**Calculated values of volumes per atom for crystals of space group Cm**

For 10 crystals of space group Cm, the volumes per atom were calculated with PBEsol, using the unnamed plane-wave code, and are given in the following table. The mean atomic mass is determined by the formula alone and requires no calculation.

```
crystal,mean atomic mass (u),volume per atom (Å³)
BaTe,132,42.4
NaI,75,33.7
SiGe3,61,22.0
NbSb,107,21.4
SrTiO3,37,11.8
ScGa7N8,40,11.7
ScAl2N3,23,11.6
ScAl3N4,23,11.3
ScAl7N8,22,10.9
Al5Ga3N8,29,10.8
```

The volume per atom ranges from 10.8 Å³ for Al5Ga3N8 to 42.4 Å³ for BaTe. The mean atomic mass and the volume per atom tend to rise together across the table.

The tendency does not hold for Al5Ga3N8 and ScAl2N3. With a mean atomic mass of 29 u, Al5Ga3N8 exceeds ScAl2N3 (23 u), but the volume per atom of Al5Ga3N8, 10.8 Å³, is smaller than that of ScAl2N3, 11.6 Å³. Of the crystals listed, 5 contain nitrogen. Their mean volume per atom is 11.3 Å³, while that of the others is 26.3 Å³.